Calculated with PBEsol in VASP 6.6.1, the density of states near the Fermi level and work function of 10 films that contain lanthanum are collected in the table below.

```json
[
  {"crystal": "LaCuO3(11-20)", "crystal structure": "R-3c", "film": "8.2 Å", "DOS within 0.2 eV of the Fermi level (states/eV per atom)": 0.486, "work function (eV)": 6.1},
  {"crystal": "LaPd2Sb2(100)", "crystal structure": "P4/nmm", "film": "7.0 Å", "DOS within 0.2 eV of the Fermi level (states/eV per atom)": 0.522, "work function (eV)": 4.1},
  {"crystal": "LaAu3(0001)", "crystal structure": "–", "film": "7 Å, La at the surface", "DOS within 0.2 eV of the Fermi level (states/eV per atom)": 0.339, "work function (eV)": 3.8},
  {"crystal": "La3Cd4Hg2(11-20)", "crystal structure": "–", "film": "8 Å, Cd at the surface", "DOS within 0.2 eV of the Fermi level (states/eV per atom)": 0.938, "work function (eV)": 3.7},
  {"crystal": "LaNiBP(100)", "crystal structure": "P4/nmm", "film": "12.1 Å", "DOS within 0.2 eV of the Fermi level (states/eV per atom)": 0.382, "work function (eV)": 3.4},
  {"crystal": "LaYAu2(110)", "crystal structure": "–", "film": "10 Å, Y at the surface", "DOS within 0.2 eV of the Fermi level (states/eV per atom)": 0.809, "work function (eV)": 3.3},
  {"crystal": "AcLaY2(111)", "crystal structure": "–", "film": "9 Å, Y at the surface", "DOS within 0.2 eV of the Fermi level (states/eV per atom)": 2.140, "work function (eV)": 3.3},
  {"crystal": "LaSi(010)", "crystal structure": "Pnma", "film": "5.9 Å", "DOS within 0.2 eV of the Fermi level (states/eV per atom)": 1.071, "work function (eV)": 3.1},
  {"crystal": "LaScGe(100)", "crystal structure": "I4/mmm", "film": "8.6 Å", "DOS within 0.2 eV of the Fermi level (states/eV per atom)": 1.511, "work function (eV)": 3.0},
  {"crystal": "LaY(11-20)", "crystal structure": "WC type", "film": "9.0 Å", "DOS within 0.2 eV of the Fermi level (states/eV per atom)": 1.861, "work function (eV)": 2.9}
]
```

Crystals with a higher density of states near the Fermi level mostly have a smaller work function. Compare LaCuO3(11-20) and LaAu3(0001). Although the density of states near the Fermi level of LaCuO3(11-20) is higher (0.486 states/eV per atom against 0.339 states/eV per atom), its work function (6.1 eV) is larger than the 3.8 eV of LaAu3(0001). Of the entries, 3 contain yttrium, and their mean density of states near the Fermi level is 1.603 states/eV per atom, compared with 0.750 states/eV per atom for the remaining crystals.